Listed here are 9 crystals of space group P-6m2 together with their volume per atom, minimum optical phonon frequency and Fermi velocity, which were obtained from vdW-DF-cx calculations in SIESTA.

```
crystal,volume per atom (Å³),min. optical phonon at Γ (cm⁻¹),mean Fermi velocity (×10⁵ m/s)
AlAsPN,16.76,-255.6,3.09
ZnSiN2,11.55,-242.0,5.07
ZnGeN2,12.98,-237.5,3.15
Ni2PI,16.79,35.5,3.42
ZnCoO2,11.10,45.0,1.36
HfWN2,10.81,103.1,2.76
HfMoN2,10.73,104.5,2.71
ZnFeO2,11.40,132.2,1.68
MgCuO2,11.12,214.4,2.96
```

Crystals with a higher Fermi velocity tend to have a larger volume per atom as well. Compared with AlAsPN, ZnSiN2 has a higher Fermi velocity (5.07 ×10⁵ m/s vs. 3.09 ×10⁵ m/s) and still a smaller volume per atom (11.55 Å³ vs. 16.76 Å³), contrary to the trend.

A further counterexample is given by HfWN2 relative to ZnFeO2. Here the higher Fermi velocity belongs to HfWN2 (2.76 ×10⁵ m/s vs. 1.68 ×10⁵ m/s), and yet HfWN2 has a smaller volume per atom, 10.81 Å³ as opposed to 11.40 Å³. The crystals AlAsPN and ZnGeN2 have almost the same Fermi velocity, 3.09 ×10⁵ m/s and 3.15 ×10⁵ m/s, but clearly different values of volume per atom, 16.76 Å³ and 12.98 Å³. For the phonon frequencies tabulated here, negative values correspond to imaginary modes. Such modes indicate that this form of the structure is not stable.